In the table below, 18 crystals that contain aluminium are listed together with their density of states near the Fermi level and Fermi velocity, which were calculated with PBEsol using Quantum ESPRESSO. The values of the mean atomic mass follow directly from the chemical formula and are not calculated results.

| crystal | mean atomic mass (u) | DOS within 0.2 eV of the Fermi level (states/eV per atom) | mean Fermi velocity (×10⁵ m/s) |
|---|---|---|---|
| AlCuAg2 (I-4m2) | 76.6 | 0.30 | 10.0 |
| Al3Ru (R-3m) | 45.5 | 0.46 | 7.4 |
| SrAl2 (P6/mmm) | 47.2 | 0.53 | 6.4 |
| Al3Co (P4/mmm) | 35.0 | 0.38 | 4.9 |
| TaAlNiIr (P4mm) | 114.7 | 0.55 | 4.9 |
| Al2CoPt (Heusler) | 77.0 | 0.46 | 4.8 |
| AlNiCuPt (P4mm) | 86.1 | 0.49 | 4.5 |
| AlAgRe2 (P4/mmm) | 126.8 | 0.85 | 4.4 |
| AlSbP2 (R3m) | 52.7 | 0.15 | 4.3 |
| Al2FeIr (Heusler) | 75.5 | 0.64 | 4.0 |
| TiAlCuAg (P4mm) | 61.6 | 0.69 | 3.6 |
| AlRu3 (Immm) | 82.5 | 0.91 | 3.2 |
| VAl2 (I4/mmm) | 35.0 | 0.96 | 2.7 |
| AlCuRh2 (P4/mmm) | 74.1 | 1.02 | 2.7 |
| AlWN2 (P3m1) | 59.7 | 0.66 | 2.5 |
| AlCo2Rh (R-3m) | 61.9 | 1.21 | 2.4 |
| ZrHfAlCu (F-43m) | 90.1 | 1.61 | 2.4 |
| AlFe2Mo (Heusler) | 58.7 | 0.90 | 1.9 |

ZrHfAlCu is found to have the highest density of states near the Fermi level in the table (1.61 states/eV per atom), while AlSbP2 has the lowest (0.15 states/eV per atom). As a rule, the crystals with the higher Fermi velocity are those with the lower density of states near the Fermi level. SrAl2 and AlSbP2 run against this tendency. Although SrAl2 has the higher Fermi velocity (6.4 ×10⁵ m/s, compared with 4.3 ×10⁵ m/s for AlSbP2), its density of states near the Fermi level of 0.53 states/eV per atom is higher than the 0.15 states/eV per atom of AlSbP2.